The following table collects the calculated maximum atomic spin moment and change in volume per atom of 14 point defects in crystals that contain oxygen. The calculations were carried out in VASP at the PBEsol level.

```
crystal     crystal structure                      defect  max. spin moment of an atom (μB)  change in volume (%)
Al2O3                    R-3c  Ce-doped, cell of 40 atoms                               0.9                   4.7
BiSbO4                   Cmmm  Cl-doped, cell of 24 atoms                               0.2                   2.4
Mg4TiSiO8                P3m1                     12.5% F                               0.8                   1.8
ZrHf3O8                 P-4m2                    8.33% Bi                               0.2                   1.7
MgTiB2O6                  R-3  Sb-doped, cell of 40 atoms                               0.3                   1.5
LaYNb2O8                   C2  Sn-doped, cell of 24 atoms                               0.2                   0.9
SiGeO4                 Pmn2_1                     6.25% N                               0.6                   0.8
Ga3InO6                    R3                    16.7% Zn                               0.1                   0.7
In2Si2O7                 C2/m                     4.76% N                               0.5                   0.6
Mg3CdO4                 P-4m2  Cu-doped, cell of 32 atoms                               0.6                  -0.5
SnO2                 P4_2/mnm  Ir-doped, cell of 24 atoms                               0.6                  -1.3
CaTiSiO5                 C2/c  Sc-doped, cell of 32 atoms                               0.2                  -1.4
Ba2SrSn3O9             P4/mmm  Fe-doped, cell of 30 atoms                               3.2                  -2.4
CaH12I2O6                P321   S-doped, cell of 42 atoms                               0.4                  -4.3
```

No systematic dependence of the maximum atomic spin moment on the change in volume per atom can be discerned among the crystals listed. The maximum atomic spin moment ranges from 0.1 μB for Ga3InO6 with 16.7% Zn to 3.2 μB for Fe-doped Ba2SrSn3O9.